**Data on crystals that contain cobalt: volume per atom and density**

Calculations with r2SCAN in VASP provided the volume per atom and density for the 8 crystals that contain cobalt in the following table. From the formula alone follows the mean atomic mass, so this column is not a calculated result.

```
crystal            volume per atom (Å³)  density (g/cm³)  mean atomic mass (u)
CoNiSi4 (Pmmn)                   12.630             5.04                  38.3
Al6Co5Rh (P4/mmm)                11.586             6.68                  46.6
CrCoGe (P6_3/mmc)                12.588             8.07                  61.2
Co6PdRu (Pmm2)                   11.815             9.86                  70.1
TiCo3Ru3Mo (P4mm)                12.684            10.21                  78.0
CoPtSiGe (Pm)                    14.017            10.51                  88.7
CoIrSiGe (Pmn2_1)                13.599            10.74                  88.0
CoW4P (P4/mcc)                   13.925            16.40                 137.5
```

For volume per atom, the extremes are CoPtSiGe with 14.017 Å³ and Al6Co5Rh with 11.586 Å³. There is a tendency for the volume per atom to be larger where the mean atomic mass is higher.

This does not hold for Co6PdRu and CoNiSi4. The mean atomic mass of Co6PdRu is higher (70.1 u against 38.3 u), while its volume per atom is smaller (11.815 Å³ against 12.630 Å³). A mean volume per atom of 13.415 Å³ holds for the 3 crystals that contain silicon, against 12.520 Å³ for all others.